For each of 6 crystals that contain molybdenum, the table gives the mean nearest-neighbour distance, formation energy and density as calculated with r2SCAN in GPAW.

| crystal | structure | mean nearest-neighbour distance (Å) | formation energy (eV/atom) | density (g/cm³) |
|---|---|---|---|---|
| WMo2 | I4/mmm | 2.74 | −0.0016 | 13.2 |
| TiMo | R-3m | 2.68 | 0.1977 | 7.4 |
| Ta2Mo2Si5Ge3 | Amm2 | 2.66 | −0.2694 | 8.6 |
| WMoSbAsP2 | Pm | 2.42 | −0.1634 | 8.7 |
| HfCdMoO6 | P312 | 1.98 | −2.4200 | 7.0 |
| MoSiC2 | P6_3mc | 1.93 | 0.2252 | 5.3 |

The table shows a broad positive relation between density and mean nearest-neighbour distance: a higher density usually accompanies a larger mean nearest-neighbour distance. Counter to this, WMoSbAsP2 combines a higher density than TiMo (8.7 g/cm³ against 7.4 g/cm³) with a smaller mean nearest-neighbour distance (2.42 Å against 2.68 Å). Of the crystals listed, WMo2 has the largest mean nearest-neighbour distance (2.74 Å) and MoSiC2 the smallest (1.93 Å).

These results do not establish that every crystal listed can be made. Some of the crystals exist only on paper.